# Computed volume per atom and maximum atomic spin moment of crystals of three elements

For 17 crystals of three elements I calculated the volume per atom and maximum atomic spin moment with PBE, running the calculations in VASP. The results are in the table that follows. I did not calculate the mean atomic mass. It comes directly from the chemical formula.

| crystal | structure | mean atomic mass (u) | volume per atom (Å³) | max. spin moment of an atom (μB) |
|---|---|---|---|---|
| Nb2NiC2 | P4/mbm | 53.7 | 10.8 | 0.0 |
| Y2Ni3P5 | Ibam | 50.9 | 15.1 | 0.0 |
| Zr4NiP | P4/mcc | 75.8 | 18.6 | 0.0 |
| Zr4In5Ni2 | P2/m | 96.0 | 20.6 | 0.0 |
| Lu3Ga10Ni | Cm | 91.5 | 18.2 | 0.0 |
| Y2MnP3 | P6_3/mmc | 54.3 | 18.2 | 0.0 |
| Co2MoB3 | Pmc2_1 | 41.0 | 9.4 | 0.6 |
| TlCo2S2 | I4/mmm | 77.3 | 18.2 | 0.8 |
| HfVN2 | P-3m1 | 64.4 | 10.6 | 1.0 |
| Al3Co20C6 | Fm-3m | 45.9 | 9.5 | 1.1 |
| MnAlRu6 | P4/mmm | 86.0 | 13.7 | 1.9 |
| Lu2Fe8Si | Amm2 | 75.0 | 14.3 | 2.2 |
| V6Al16Pb7 | Fm-3m | 75.4 | 22.1 | 2.4 |
| Mn3CuN | P-4m2 | 48.5 | 11.3 | 2.9 |
| Ca2Mn3Ge2 | Pmma | 55.7 | 20.4 | 3.1 |
| MnFe2Pt9 | P4/mmm | 160.2 | 15.0 | 3.8 |
| Mn6NiPt5 | Pmmm | 113.6 | 14.7 | 3.8 |

Averaged over the 6 crystals that contain manganese, the maximum atomic spin moment is 2.6 μB, compared with 0.7 μB for the remaining crystals. The maximum atomic spin moment and the mean atomic mass do not appear to be related in any clear way here.